The table below lists bulk modulus, longitudinal speed of sound and mean nearest-neighbour distance for 10 crystals of space group P4/mmm. These are calculated values, obtained with PBEsol using Quantum ESPRESSO.

| crystal | bulk modulus (GPa) | longitudinal speed of sound (km/s) | mean nearest-neighbour distance (Å) |
|---|---|---|---|
| Al2NiRu | 194 | 6.91 | 2.533 |
| BaPbSe2 | 45 | 3.41 | 3.172 |
| K2IBr | 14 | 2.77 | 3.388 |
| CaPbTe2 | 43 | 3.41 | 3.187 |
| ZrAl | 111 | 6.02 | 2.966 |
| CaLa | 24 | 3.16 | 3.628 |
| La2PS | 85 | 5.18 | 2.943 |
| NaLaZr2O6 | 168 | 7.14 | 2.207 |
| Sr2SeS | 49 | 4.65 | 3.043 |
| Li4SeS | 38 | 5.76 | 2.493 |

The highest longitudinal speed of sound in the table belongs to NaLaZr2O6 (7.14 km/s), and the lowest to K2IBr (2.77 km/s). In most cases, a crystal whose mean nearest-neighbour distance is larger has a longitudinal speed of sound that is lower. An example that does not fit is Al2NiRu against Li4SeS: 2.533 Å against 2.493 Å in mean nearest-neighbour distance, but 6.91 km/s against 5.76 km/s in longitudinal speed of sound, so the longitudinal speed of sound of Al2NiRu is higher.